For 19 films that contain antimony we calculated the electron affinity, mean nearest-neighbour distance, minimum direct gap and ionisation energy with r2SCAN, using the unnamed code. The results are collected in the table below.

\begin{tabular}{lrrrrrr}
\hline
crystal & crystal structure & film & electron affinity (eV) & mean nearest-neighbour distance (Å) & minimum direct gap (eV) & ionisation energy (eV) \\
\hline
Ga2BiSb(11-20) & R3m & 9.0 Å & 3.94 & 2.67 & 0.751 & 4.44 \\
BaSb2O6(11-20) & P-31m & 10.8 Å & 4.36 & 2.03 & 2.953 & 7.31 \\
InB3Sb2P2(11-20) & R3m & 9.3 Å & 4.36 & 2.12 & 0.786 & 4.90 \\
Ga2BSbAs2(11-20) & P3m1 & 7.8 Å & 4.17 & 2.27 & 1.250 & 5.08 \\
Li9Bi2Sb(001) & Immm & 7.0 Å & 3.37 & 2.74 & 0.861 & 4.23 \\
Ga3In3Sb2As4(010) & Cm & 19.2 Å & 4.19 & 2.54 & 0.548 & 4.74 \\
Ga2InB2Sb5(11-20) & R3m & 4.1 Å & 3.95 & 2.38 & 1.394 & 5.22 \\
KAgSb2S4(100) & C2 & 6.8 Å & 3.06 & 2.53 & 1.928 & 4.99 \\
CaMg2Sb2(10-11) & P-3m1 & 7.1 Å & 3.69 & 2.81 & 1.471 & 5.11 \\
AlIn4Sb3As2(11-20) & R3m & 9.0 Å & 3.85 & 2.66 & 1.135 & 4.98 \\
In6SbAs2P3(10-10) & P31m & 6.5 Å & 4.20 & 2.57 & 1.549 & 5.38 \\
Al2Ga3SbP4(11-20) & R3m & 7.9 Å & 4.10 & 2.36 & 1.534 & 5.33 \\
AlGaSbP(11-20) & R3m & 4.2 Å & 3.66 & 2.38 & 2.134 & 5.65 \\
BeSnSb2(110) & I-42d & 10.7 Å & 4.59 & 2.53 & 0.380 & 4.74 \\
CaSb2O6(11-20) & P-31m & 8.0 Å & 5.08 & 1.98 & 2.363 & 7.45 \\
MgSb2O6(100) & P4\_2/mnm & 9.4 Å & 6.17 & 1.96 & 2.408 & 8.58 \\
Al4SbAsP2(11-20) & R3m & 4.1 Å & 3.62 & 2.35 & 2.300 & 5.89 \\
GaInSbAs(11-20) & R3m & 8.5 Å & 3.90 & 2.57 & 1.062 & 4.96 \\
AlIn4Sb5(010) & Cm & 9.1 Å & 3.79 & 2.76 & 1.201 & 4.86 \\
\hline
\end{tabular}

At 8.58 eV, the ionisation energy of MgSb2O6(100) is the highest in the set. The lowest value, 4.23 eV, belongs to Li9Bi2Sb(001). A higher ionisation energy is, on the whole, accompanied by a larger minimum direct gap. The comparison of Ga2InB2Sb5(11-20) with KAgSb2S4(100) runs counter to this trend. Although Ga2InB2Sb5(11-20) has the higher ionisation energy of the two (5.22 eV against 4.99 eV), its minimum direct gap is smaller (1.394 eV against 1.928 eV).